The volume per atom and formation energy of 9 crystals of space group R-3m that contain tungsten appear in the table that follows. They come from calculations with SevenNet-0, carried out in SevenNet 0.13.0.

| crystal | volume per atom (Å³) | formation energy (eV/atom) |
|---|---|---|
| Ti4WC5 | 10.2 | -0.77 |
| NbWC2 | 11.0 | -0.19 |
| Hf3WC4 | 12.0 | -0.76 |
| Hf4WC5 | 12.1 | -0.81 |
| Zr4WC5 | 12.5 | -0.70 |
| CoW | 13.4 | 0.08 |
| CuW | 14.7 | 0.28 |
| TiTaW2Mo4 | 16.2 | -0.25 |
| WMo | 16.3 | 0.10 |

Of all the crystals listed, WMo has the largest volume per atom (16.3 Å³) and Ti4WC5 the smallest (10.2 Å³). The formation energy and the volume per atom broadly rise together: the crystals with a higher formation energy are, for the most part, those with a larger volume per atom.

Compare NbWC2 with Hf4WC5. The formation energy of NbWC2 is higher (-0.19 eV/atom against -0.81 eV/atom), while its volume per atom is smaller (11.0 Å³ against 12.1 Å³). Going down the group, the volume per atom does not change monotonically: Ti4WC5 10.2 Å³, Zr4WC5 12.5 Å³, Hf4WC5 12.1 Å³. Taking the 5 crystals that contain carbon on their own, we find a mean volume per atom of 11.6 Å³. For the remainder the mean is 15.2 Å³.